## Crystals of space group C2/m that contain oxygen: band gap, density and lattice parameter c

The table lists band gap, density and lattice parameter c for 8 crystals of space group C2/m that contain oxygen, calculated with r2SCAN+rVV10 in VASP. Atomic masses were taken from the formulas. They are not calculation output.

\begin{tabular}{lrrrr}
\hline
crystal & band gap (eV) & density (g/cm³) & mean atomic mass (u) & c (Å) \\
\hline
PdAs6H12O4 & 1.21 & 3.3 & 27.48 & 6.17 \\
Ge2OF2 & 3.42 & 4.3 & 39.85 & 4.76 \\
LiCuO2 & 0.63 & 4.7 & 25.62 & 5.53 \\
In2Si2O7 & 3.61 & 5.0 & 36.16 & 4.70 \\
Sn2OF2 & 2.56 & 5.4 & 58.28 & 5.03 \\
GeSnO3 & 0.77 & 5.9 & 47.87 & 7.45 \\
Pb2OF2 & 3.11 & 8.0 & 93.68 & 5.42 \\
Co3PdPt2O6 & 0.00 & 10.4 & 64.11 & 6.15 \\
\hline
\end{tabular}

In most pairs of crystals, the one with the larger band gap has the smaller lattice parameter c. An exception: PdAs6H12O4 has a larger band gap than LiCuO2 (1.21 eV, 0.63 eV), while its lattice parameter c of 6.17 Å is larger than the 5.53 Å of LiCuO2.

Comparing GeSnO3 with Co3PdPt2O6 gives a further exception. With 0.77 eV, the band gap of GeSnO3 is larger than the 0.00 eV of Co3PdPt2O6, but the lattice parameter c of GeSnO3 is larger: 7.45 Å versus 6.15 Å. The 3 crystals that contain fluorine have a mean band gap of 3.03 eV. The others average 1.24 eV. Band gap ranges from 0.00 eV for Co3PdPt2O6 to 3.61 eV for In2Si2O7.